Table of calculated band gaps: crystals of space group P1

We calculate the band gaps of 13 crystals of space group P1 with PBE0@PBE, using GPAW, and collect the values in the table below. A relaxation with PBE precedes these calculations and supplies the crystal structures. The calculations do not produce the mean atomic mass. It comes directly from the chemical formula.

```
crystal        mean atomic mass (u)  band gap (eV)
Y2TaNbO8                      48.30           5.54
MgSiGeSnN4                    37.47           3.12
Si6GeSn                       44.98           1.53
Al2GaInN4                     36.82           3.58
HfSi2GeN4O2                   39.53           5.76
Zn4SiGeSn2N8                  44.48           3.04
Al3In5O12                     42.35           3.91
CsSrBr3                       92.05           6.05
Pb4AsTe2Br                   154.85           1.16
Zr3HfO8                       48.35           6.35
CsSrCl3                       65.38           7.02
CsSrI3                       120.25           5.32
MgSi2Ge2Sn3N8                 43.37           2.29
```

CsSrCl3 has the largest band gap in the table, at 7.02 eV, and Pb4AsTe2Br the smallest, at 1.16 eV. Sorting by mean atomic mass leaves the band gap without a recognizable pattern. In the series CsSrCl3 7.02 eV, CsSrBr3 6.05 eV, CsSrI3 5.32 eV, one element moves down its group from entry to entry, and the band gap decreases every time. Among the 3 crystals that contain strontium, the mean band gap is 6.13 eV, against 3.63 eV for all other entries.